Distance to the site's neighbours and change in volume per atom for a set of cadmium-doped crystals

Below are 12 cadmium-doped crystals with their distance to the site's neighbours and change in volume per atom, all computed with SevenNet-0 using SevenNet.

```
crystal      crystal structure                                                                defect  mean distance to neighbours (Å)  change in volume (%)
ZnS                        R3m                                            Cd-doped, cell of 30 atoms                             2.53                 1.718
Al3GaO6                     R3                                            Cd-doped, cell of 40 atoms                             2.26                 2.489
InN                zinc blende                                            Cd-doped, cell of 32 atoms                             2.27                 1.084
Au                      I4/mmm                                            Cd-doped, cell of 36 atoms                             2.97                 0.474
In2SbP                    P3m1                                            Cd-doped, cell of 36 atoms                             2.71                −0.421
MgCu2                     R-3m   Cd-doped, −1.5% biaxial strain in the (111) plane, cell of 24 atoms                             2.93                 0.290
Al4GaAs5                    Cm                                            Cd-doped, cell of 50 atoms                             2.63                 0.990
Al2GaInO6                   R3                                            Cd-doped, cell of 40 atoms                             2.26                 4.491
LiMg7                    P-6m2  Cd-doped, +0.5% biaxial strain in the (0001) plane, cell of 24 atoms                             3.15                −0.686
Al2Ga2Sb3As                R3m                                            Cd-doped, cell of 32 atoms                             2.78                 0.942
Si2N2O                  Cmc2_1                                            Cd-doped, cell of 40 atoms                             2.14                 3.467
SrAl2GaAs                 P3m1                                            Cd-doped, cell of 30 atoms                             2.70                 1.193
```

Sorting by change in volume per atom roughly reverses the order by distance to the site's neighbours, with smaller distances to the site's neighbours mostly among crystals of larger change in volume per atom. The tendency fails for Cd-doped Au compared with Cd-doped In2SbP. Its change in volume per atom is larger (0.474 % against −0.421 %), but its distance to the site's neighbours is larger (2.97 Å against 2.71 Å). The largest distance to the site's neighbours belongs to Cd-doped LiMg7, at 3.15 Å, and the smallest distance to the site's neighbours to Cd-doped Si2N2O, at 2.14 Å. The 3 crystals that contain oxygen have a mean distance to the site's neighbours of 2.22 Å, the others one of 2.74 Å.